For 9 films that contain palladium, work function and density of states near the Fermi level were computed using PBEsol in the unnamed code, and the results are collected below.

\begin{tabular}{lrrrr}
\hline
crystal & crystal structure & film & work function (eV) & DOS within 0.2 eV of the Fermi level (states/eV per atom) \\
\hline
Hf2Mn5Pd3Ge5(10-10) & – & 10 Å, Hf at the surface & 3.77 & 0.701 \\
NiPdSn4(101) & P4/mmm & 14.6 Å & 4.23 & 0.453 \\
AlPd(110) & P2\_13 & 13.7 Å & 4.58 & 0.369 \\
MnCoNiPd(110) & – & 8 Å, Co at the surface & 4.84 & 1.122 \\
Co3Pd2PtO6(100) & C2/m & 9.8 Å & 4.90 & 0.560 \\
NiPd2IrGe2(100) & P4/nmm & 3.7 Å & 4.98 & 0.721 \\
NiPd(10-10) & R-3m & 6.1 Å & 5.04 & 1.615 \\
MgPd2Pt5(100) & I4/mmm & 5.8 Å & 5.22 & 1.396 \\
Co4Pd2Ir(100) & – & 10 Å, Ir at the surface & 5.26 & 1.104 \\
\hline
\end{tabular}

At 1.615 states/eV per atom, the density of states near the Fermi level of NiPd(10-10) is the highest in the set, while AlPd(110) sits at the bottom with 0.369 states/eV per atom. A higher density of states near the Fermi level tends to come with a larger work function in this set. Compare Hf2Mn5Pd3Ge5(10-10) with AlPd(110). The density of states near the Fermi level of Hf2Mn5Pd3Ge5(10-10) is 0.701 states/eV per atom, that of AlPd(110) 0.369 states/eV per atom, and yet the work function of Hf2Mn5Pd3Ge5(10-10) (3.77 eV) is smaller than that of AlPd(110) (4.58 eV).